**Crystals that contain magnesium and their calculated effective electron mass, minimum direct gap and mean nearest-neighbour distance**

Table 1 gives calculated values of effective electron mass, minimum direct gap and mean nearest-neighbour distance for 6 crystals that contain magnesium. The calculations used PBE+D3(BJ) and were run in SIESTA 5.4.2. The mean atomic mass is included for reference. It is obtained from the formula rather than computed.

| crystal | mean atomic mass (u) | electron mass (mₑ) | minimum direct gap (eV) | mean nearest-neighbour distance (Å) |
|---|---|---|---|---|
| MgSe (wurtzite) | 51.64 | 0.197 | 2.75 | 2.578 |
| MgZnO2 (P4/mmm) | 30.42 | 0.234 | 2.82 | 2.129 |
| Mg3Zn2O5 (Immm) | 28.37 | 0.290 | 3.04 | 2.110 |
| MgS (wurtzite) | 28.18 | 0.259 | 3.52 | 2.452 |
| Mg2ZnO3 (P-3m1) | 27.00 | 0.302 | 3.23 | 2.113 |
| MgF2 (Pbcn) | 20.77 | 0.517 | 6.97 | 1.990 |

- In most cases, a larger minimum direct gap goes with a lower mean atomic mass.
- A counterexample is found in MgS and Mg2ZnO3. With 3.52 eV against 3.23 eV, MgS has the larger minimum direct gap. With 28.18 u against 27.00 u, its mean atomic mass is still higher than that of Mg2ZnO3.
- The 3 crystals that contain oxygen have a mean minimum direct gap of 3.03 eV. The remaining crystals average 4.41 eV.